For 6 crystals of two elements, effective hole mass, volume per atom and effective electron mass were calculated with PBE in the unnamed code, and the table gives the results.

| crystal | structure | hole mass (mₑ) | volume per atom (Å³) | electron mass (mₑ) |
|---|---|---|---|---|
| MgSe | rock salt | 0.35 | 20.89 | 0.289 |
| ZnTe | P6_3mc | 0.19 | 29.50 | 0.078 |
| Li2O | antifluorite | 1.37 | 8.25 | 0.522 |
| CaS | rock salt | 0.51 | 23.29 | 0.428 |
| RbBr | CsCl type | 1.30 | 36.96 | 0.330 |
| Rh2O3 | R-3c | 2.23 | 10.84 | 2.635 |

RbBr has the largest volume per atom in the table, 36.96 Å³. The smallest belongs to Li2O, with 8.25 Å³. A larger volume per atom tends to go with a smaller effective electron mass, with some exceptions. An exception is CaS. Its volume per atom, 23.29 Å³, is larger than that of MgSe, 20.89 Å³, but its effective electron mass, 0.428 mₑ, is larger than the 0.289 mₑ of MgSe.